The minimum optical phonon frequency and Fermi velocity of 14 crystals that contain ruthenium were calculated with PBE in Quantum ESPRESSO 7.5 and are tabulated below.

```json
[
  {"crystal": "Li2AlRu", "structure": "F-43m", "min. optical phonon at Γ (cm⁻¹)": 243.59, "mean Fermi velocity (×10⁵ m/s)": 5.555},
  {"crystal": "TiNbRu2", "structure": "Heusler", "min. optical phonon at Γ (cm⁻¹)": 170.76, "mean Fermi velocity (×10⁵ m/s)": 3.257},
  {"crystal": "TiTaRu2", "structure": "Heusler", "min. optical phonon at Γ (cm⁻¹)": 160.35, "mean Fermi velocity (×10⁵ m/s)": 3.352},
  {"crystal": "Al2NiRu", "structure": "P4/mmm", "min. optical phonon at Γ (cm⁻¹)": 158.17, "mean Fermi velocity (×10⁵ m/s)": 5.305},
  {"crystal": "LiGa2Ru", "structure": "Heusler", "min. optical phonon at Γ (cm⁻¹)": 157.47, "mean Fermi velocity (×10⁵ m/s)": 7.010},
  {"crystal": "AlAgRhRu", "structure": "F-43m", "min. optical phonon at Γ (cm⁻¹)": 145.43, "mean Fermi velocity (×10⁵ m/s)": 2.807},
  {"crystal": "LiIn2Ru", "structure": "Heusler", "min. optical phonon at Γ (cm⁻¹)": 140.87, "mean Fermi velocity (×10⁵ m/s)": 6.334},
  {"crystal": "TaAlRu2", "structure": "P4/mmm", "min. optical phonon at Γ (cm⁻¹)": 133.92, "mean Fermi velocity (×10⁵ m/s)": 4.518},
  {"crystal": "NbRu3", "structure": "Cu3Au type", "min. optical phonon at Γ (cm⁻¹)": 133.12, "mean Fermi velocity (×10⁵ m/s)": 4.770},
  {"crystal": "LiCd2Ru", "structure": "Heusler", "min. optical phonon at Γ (cm⁻¹)": 129.57, "mean Fermi velocity (×10⁵ m/s)": 4.381},
  {"crystal": "LiCrRu2", "structure": "Heusler", "min. optical phonon at Γ (cm⁻¹)": 106.77, "mean Fermi velocity (×10⁵ m/s)": 3.457},
  {"crystal": "MgRuN2", "structure": "R3m", "min. optical phonon at Γ (cm⁻¹)": 99.56, "mean Fermi velocity (×10⁵ m/s)": 1.787},
  {"crystal": "RuW2", "structure": "P-3m1", "min. optical phonon at Γ (cm⁻¹)": 90.36, "mean Fermi velocity (×10⁵ m/s)": 4.058},
  {"crystal": "RuMoN2", "structure": "P-3m1", "min. optical phonon at Γ (cm⁻¹)": -116.35, "mean Fermi velocity (×10⁵ m/s)": 3.695}
]
```

Across the table, Fermi velocity does not follow minimum optical phonon frequency in any evident way. RuMoN2 has the lowest minimum optical phonon frequency (-116.35 cm⁻¹), and Li2AlRu the highest (243.59 cm⁻¹). The minimum optical phonon frequency of TiTaRu2 (160.35 cm⁻¹) is close to that of LiGa2Ru (157.47 cm⁻¹), while the Fermi velocity is 3.352 ×10⁵ m/s and 7.010 ×10⁵ m/s respectively. The table reports imaginary phonon frequencies with a negative sign. A structure with such a frequency is not stable in the form considered.